## Calculated density of states near the Fermi level, volume per atom and density for crystals of two elements

The table below lists density of states near the Fermi level, volume per atom and density for 12 crystals of two elements, all calculated with MS-B86bl in VASP 6.6.1.

```
crystal	DOS within 0.2 eV of the Fermi level (states/eV per atom)	volume per atom (Å³)	density (g/cm³)
GaP (NiAs type)	0.34	16.8	5.0
TiN (rock salt)	0.41	9.6	5.4
Al2Pd (P-62m)	0.33	15.2	5.9
GaTe (rock salt)	0.38	24.9	6.6
PtSi4 (Ccce)	0.09	15.1	6.8
Al3Pt (P6_3/mmc)	0.44	16.0	7.2
VMn3 (Cu3Au type)	1.37	11.2	8.0
PtSi2 (Pnnm)	0.30	15.8	8.8
WP2 (Cmc2_1)	0.18	14.6	9.3
PtSn4 (Ccce)	0.30	23.7	9.4
Ti4W5 (P-3m1)	1.30	15.9	12.9
VW (Fd-3m)	0.91	14.6	13.4
```

The density of states near the Fermi level runs from 0.09 states/eV per atom for PtSi4 up to 1.37 states/eV per atom for VMn3. There is no obvious pattern linking density of states near the Fermi level to density among these crystals. Splitting the table: the 4 crystals that contain platinum average 0.28 states/eV per atom in density of states near the Fermi level, the rest 0.65 states/eV per atom.